The table below lists maximum atomic spin moment and band gap on the k-point mesh for 8 crystals of space group R3m that contain oxygen, calculated with PBE+U in VASP. Gaps under 0.1 eV are given as zero. The mean atomic mass column comes from the formulas, not from the calculations.

| crystal | max. spin moment of an atom (μB) | gap on the k-point mesh (eV) | mean atomic mass (u) |
|---|---|---|---|
| Ba2SrV2O8 | 0.00 | 3.8 | 45.55 |
| V3AlPb4O13 | 0.00 | 1.3 | 57.93 |
| Li2Cr3OsO8 | 2.96 | 1.1 | 34.86 |
| Cr3AsO7 | 2.98 | 0.9 | 31.17 |
| ScZn3CrO6 | 3.01 | 0.0 | 35.37 |
| Al3Fe2AgO8 | 4.24 | 0.4 | 30.61 |
| LiV3Fe2O8 | 4.28 | 1.3 | 28.53 |
| KMn11O17 | 4.54 | 0.0 | 31.57 |

Broadly, a higher mean atomic mass comes with a smaller maximum atomic spin moment in this table, although the pattern is not strict. The tendency does not hold for KMn11O17 and Al3Fe2AgO8. Although KMn11O17 has the higher mean atomic mass, 31.57 u compared with 30.61 u, its maximum atomic spin moment of 4.54 μB is larger than the 4.24 μB of Al3Fe2AgO8. Taking the 3 crystals that contain vanadium separately, their mean maximum atomic spin moment comes to 1.43 μB, while the others average 3.55 μB.